The values in the following table are the densities of 8 crystals that contain zirconium. I obtained them from PBEsol calculations carried out in VASP. The mean atomic mass in the table is not a result of the calculations. It follows directly from the formula.

| crystal | mean atomic mass (u) | density (g/cm³) |
|---|---|---|
| ZrTa2 (cubic Laves) | 151.0 | 12.752 |
| ZrHfSnO6 (P3m1) | 53.8 | 8.270 |
| Zr4BN3 (Pm-3m) | 52.2 | 7.031 |
| ZrNbO4 (P4/mmm) | 41.4 | 6.567 |
| ZrGe3Sn2O9 (Cmmm) | 46.0 | 5.654 |
| Zr2TiSnO8 (C222) | 39.8 | 4.910 |
| Mg3Zr2O7 (Cmc2_1) | 30.6 | 4.495 |
| MgZrH3 (Cmcm) | 23.7 | 3.832 |

On the whole, the mean atomic mass is higher where the density is higher. The mean atomic mass of ZrNbO4 is lower than that of ZrGe3Sn2O9 (41.4 u against 46.0 u), even though ZrNbO4 has the higher density (6.567 g/cm³ against 5.654 g/cm³). ZrGe3Sn2O9 has heavier atoms than ZrNbO4 and is still less dense. The reason is the volume per atom, 13.52 Å³ for ZrGe3Sn2O9 against 10.46 Å³ for ZrNbO4.